Computed effective hole mass and band gap of crystals of two elements

I calculated the effective hole mass and band gap of 10 crystals of two elements with revPBE in FLEUR, and the results are in the table below. Before these calculations, the structures had been relaxed with PBE. Unlike the other columns, the mean atomic mass was not calculated but taken from the formula.

```
crystal    structure  hole mass (mₑ)  mean atomic mass (u)  band gap (eV)
ZrO2        fluorite           0.712                    41          3.343
GaN         wurtzite           0.386                    42          1.768
CdF2        fluorite           2.811                    50          3.070
ZnS      zinc blende           0.380                    49          2.143
B6Sb            R-3m           0.524                    27          2.000
CaF2        fluorite           2.144                    26          7.419
TlI      zinc blende           1.287                   166          2.808
HfO2        fluorite           0.741                    70          3.855
TlBr     zinc blende           1.516                   142          3.106
MgF2        fluorite           2.068                    21          6.382
```

Crystals with a larger band gap mostly have a larger effective hole mass as well. This does not hold for HfO2 and CdF2. Although HfO2 has a larger band gap, 3.855 eV against 3.070 eV, its effective hole mass of 0.741 mₑ is smaller than the 2.811 mₑ of CdF2. If you separate the 3 crystals that contain fluorine from the others, the mean effective hole mass comes to 2.341 mₑ for them and 0.792 mₑ for the rest.